11 crystals that contain strontium were calculated with PBE in CP2K 2026.2. The table gives their band gap, effective hole mass and mean nearest-neighbour distance.

| crystal | band gap (eV) | hole mass (mₑ) | mean nearest-neighbour distance (Å) |
|---|---|---|---|
| Sr2HgP2 (Ibam) | 0.4 | 0.3 | 2.8753 |
| SrPb3Se2S2 (R-3m) | 0.8 | 0.2 | 3.0630 |
| SrHfS3 (P3m1) | 1.3 | 0.7 | 2.6475 |
| Sr2H3I (P-3m1) | 2.1 | 0.3 | 2.6848 |
| SrHfTiPbO6 (Pmmm) | 2.2 | 0.5 | 2.1674 |
| Ba2SrTi3O9 (Amm2) | 2.2 | 1.3 | 2.0628 |
| SrTi2PbO6 (Amm2) | 2.3 | 1.5 | 2.0251 |
| BaSrZrSnO6 (Pmm2) | 2.8 | 1.2 | 2.2551 |
| Sr3ZrHfO7 (I4mm) | 3.3 | 1.4 | 2.2066 |
| Sr2HfSnO6 (C2/m) | 3.8 | 2.1 | 2.1665 |
| SrPb2F6 (I4/mmm) | 4.5 | 5.2 | 2.3747 |

Where the effective hole mass is larger, the band gap is usually larger too. Compare Sr2HgP2 with SrPb3Se2S2: effective hole mass 0.3 mₑ and 0.2 mₑ, band gap 0.4 eV and 0.8 eV. Here the larger effective hole mass comes with the smaller band gap. Some of these crystals exist only on paper, and calculations of this kind do not show which of them can be made.